We calculated net spin moment per atom and Fermi velocity for 11 crystals of two elements with optB88-vdW. VASP was used for all runs. The results are listed below. Relaxation of the structures was done earlier with PBEsol, not with the method used here.

```
crystal,structure,net moment per atom (μB),mean Fermi velocity (×10⁵ m/s)
MnFe3,P4/mmm,1.77,2.5
FeNi,CsCl type,1.67,2.5
FeNi,P4/mmm,1.56,4.4
MnSi,zinc blende,1.17,4.5
CoPt,WC type,1.07,3.7
CoPd,WC type,1.06,3.3
MnSi,P6_3/mmc,0.95,2.9
MnB,Cmcm,0.81,2.6
NiPd,R-3m,0.52,2.9
MnSi,NiAs type,0.07,2.9
NiPd,CsCl type,0.00,3.1
```

Knowing the net spin moment per atom of a crystal here says little about its Fermi velocity. Averaged over the 3 crystals that contain iron, the net spin moment per atom is 1.67 μB. Over the remaining crystals it is 0.71 μB. For MnFe3 the net spin moment per atom is 1.77 μB, the largest value here. For NiPd (CsCl type) it is 0.00 μB, the smallest value.